The table lists the transverse speed of sound, density of states near the Fermi level, shear modulus and elastic constant C13 of 11 crystals that contain silicon. I calculated all values with PBE in CP2K.

```
crystal   structure  transverse speed of sound (km/s)  DOS within 0.2 eV of the Fermi level (states/eV per atom)  shear modulus (GPa)  C13 (GPa)
YNi2Si2      I4/mmm                             3.532                                                      0.634                   72     102.32
WSiGe          I4mm                             3.737                                                      0.190                  150      88.18
Si2Ge3Sn       P3m1                             3.124                                                      0.048                   43      25.27
SiPb3           R3m                             1.273                                                      0.262                   12      22.55
SiGe          I-4m2                             3.820                                                      0.372                   55      45.12
YPd2Si2      I4/mmm                             2.791                                                      0.492                   54     113.92
SiSn2Pb7        R3m                             1.341                                                      0.249                   13      18.41
Ta2SiC       P4/mmm                             3.185                                                      0.452                  121      77.33
WSiAs        P4/nmm                             2.840                                                      0.515                   82     121.99
Si4GeC         P3m1                             4.702                                                      0.041                   68      44.05
NiPdSi4        R-3m                             2.113                                                      0.343                   23     116.70
```

In this set, WSiGe has the highest shear modulus and SiPb3 the lowest shear modulus, with values of 150 GPa and 12 GPa. Crystals with a higher transverse speed of sound mostly have a higher shear modulus as well. The tendency does not hold for SiGe and Ta2SiC. With 3.820 km/s against 3.185 km/s, SiGe has the higher transverse speed of sound, but its shear modulus, 55 GPa, is lower than that of Ta2SiC, 121 GPa.